For 9 crystals that contain oxygen we give the effective hole mass, longitudinal speed of sound and effective electron mass. All values were computed with WC using SIESTA.

```
crystal             hole mass (mₑ)  longitudinal speed of sound (km/s)  electron mass (mₑ)
BaAu2O2 (I4_1/amd)            0.38                                 3.1                0.32
Cu2O (Pn-3m)                  0.36                                 4.6                0.86
MgZnCd2O4 (P-4m2)             0.32                                 5.1                0.12
BaLi2O2 (I4_1/amd)            1.07                                 5.2                0.41
Zn3CdO4 (Amm2)                0.26                                 5.4                0.11
MgZn2CdO4 (I-42m)             0.51                                 5.7                0.17
TiZn2PbO6 (R3)                2.05                                 6.0                0.36
Ba2ZrSnO6 (Fm-3m)             1.19                                 6.5                0.44
KLaTi2O6 (Fm-3m)              1.18                                 8.2                0.54
```

On the whole, the longitudinal speed of sound is higher where the effective hole mass is larger. The tendency does not hold for BaAu2O2 and Zn3CdO4. Although BaAu2O2 has the larger effective hole mass of the two (0.38 mₑ, 0.26 mₑ), its longitudinal speed of sound of 3.1 km/s is lower than the 5.4 km/s of Zn3CdO4. TiZn2PbO6 and KLaTi2O6 are a further exception. TiZn2PbO6 has the larger effective hole mass (2.05 mₑ against 1.18 mₑ), yet its longitudinal speed of sound of 6.0 km/s is lower than that of KLaTi2O6, which is 8.2 km/s. The highest longitudinal speed of sound belongs to KLaTi2O6 (8.2 km/s) and the lowest to BaAu2O2 (3.1 km/s).